Here we collect minimum optical phonon frequency, formation energy and bulk modulus of 12 crystals of space group Pmm2, each value calculated with MACE-MPA-0 using MACE.

```
crystal      min. optical phonon at Γ (cm⁻¹)  formation energy (eV/atom)  bulk modulus (GPa)
Co3Rh                                  115.2                        0.03              209.53
HfNbW2C4                               109.4                       -0.18              333.63
TaCo5CuRu                               93.6                        0.02              196.41
TaAlCo5Ru                               89.0                       -0.20              198.54
PtIrWMo                                 89.0                       -0.30              325.64
Co6NiPt                                 88.7                       -0.01              208.09
TiCo2RuSi8                              81.9                       -0.35              153.34
Fe2Ni6Pd3Pt                             78.0                       -0.05              190.63
Zn5Pt3                                  59.9                       -0.39              132.96
RbTiSeO                                 45.5                       -1.63               34.83
PdPt5Si5Ge                              43.4                       -0.54              178.01
GaTlSeO                                 36.0                       -0.92               44.81
```

The formation energy and the minimum optical phonon frequency tend to rise together here: a higher formation energy usually comes with a higher minimum optical phonon frequency. Compare Fe2Ni6Pd3Pt with PtIrWMo: the formation energy of Fe2Ni6Pd3Pt is higher (-0.05 eV/atom against -0.30 eV/atom), and still its minimum optical phonon frequency is lower, at 78.0 cm⁻¹ against 89.0 cm⁻¹. One more counterexample comes from Co6NiPt and HfNbW2C4. For formation energy, we get -0.01 eV/atom for Co6NiPt and -0.18 eV/atom for HfNbW2C4. For minimum optical phonon frequency, we get 88.7 cm⁻¹ for Co6NiPt and 109.4 cm⁻¹ for HfNbW2C4. So Co6NiPt has the higher formation energy but the lower minimum optical phonon frequency.